The following table covers 8 crystals of space group R3m that contain nitrogen. It shows their calculated density, minimum direct gap and lattice parameter a, obtained with r2SCAN+rVV10 in VASP 6.6.1. The mean atomic mass follows from the formula alone. No calculation of the crystal is needed for it.

| crystal | density (g/cm³) | mean atomic mass (u) | minimum direct gap (eV) | a (Å) |
|---|---|---|---|---|
| ScInN2 | 5.208 | 46.95 | 1.66 | 3.50 |
| MgZnBrN | 5.128 | 45.90 | 1.72 | 3.35 |
| BAsN2 | 3.866 | 28.44 | 1.58 | 2.69 |
| ScAlN2 | 3.346 | 24.99 | 3.53 | 3.25 |
| ScBN2 | 3.481 | 20.95 | 2.97 | 3.00 |
| MgSiN2 | 3.107 | 20.10 | 2.11 | 3.07 |
| AlBN2 | 3.340 | 16.45 | 4.57 | 2.85 |
| NaCNO | 2.018 | 16.25 | 5.12 | 3.51 |

Most crystals with a larger minimum direct gap have a lower mean atomic mass. This is a tendency, not a strict rule. Not every pair fits. Compare ScAlN2 (minimum direct gap 3.53 eV, mean atomic mass 24.99 u) with MgSiN2 (minimum direct gap 2.11 eV, mean atomic mass 20.10 u). The minimum direct gap is larger for ScAlN2, and yet the mean atomic mass is higher. The minimum direct gap is largest for NaCNO (5.12 eV) and smallest for BAsN2 (1.58 eV).